**Survey of crystals that contain oxygen with respect to band gaps**

The table below lists the band gaps of 11 crystals that contain oxygen, calculated with WC in GPAW 26.7.0. The crystal structures used in these calculations had previously been relaxed with PBEsol. Unlike the other columns, the mean atomic mass is derived from the formula alone and was not calculated.

```
crystal          band gap (eV)  mean atomic mass (u)
SiO2 (P4_12_12)          5.707                 20.03
MgGeO3 (R-3)             3.809                 28.99
GeO2 (P3_221)            3.405                 34.88
Mg3ZnO4 (Pmmm)           2.947                 25.29
Li2TiWO6 (P4/m)          1.554                 34.16
W3MoO12 (P4)             0.650                 52.47
CoO (R-3m)               0.000                 37.47
CaCuSnO4 (I4mm)          0.000                 40.90
IrO2 (rutile)            0.000                 74.74
NaW2O6 (Fm-3m)           0.000                 54.07
TiGa3O6 (R3)             0.000                 35.30
```

As a rule, the crystals whose band gap is larger are those whose mean atomic mass is lower. The tendency is not without exceptions. Not every pair follows the trend, however. W3MoO12 has a larger band gap than TiGa3O6, with 0.650 eV compared with 0.000 eV, but its mean atomic mass of 52.47 u is higher than the 35.30 u of TiGa3O6.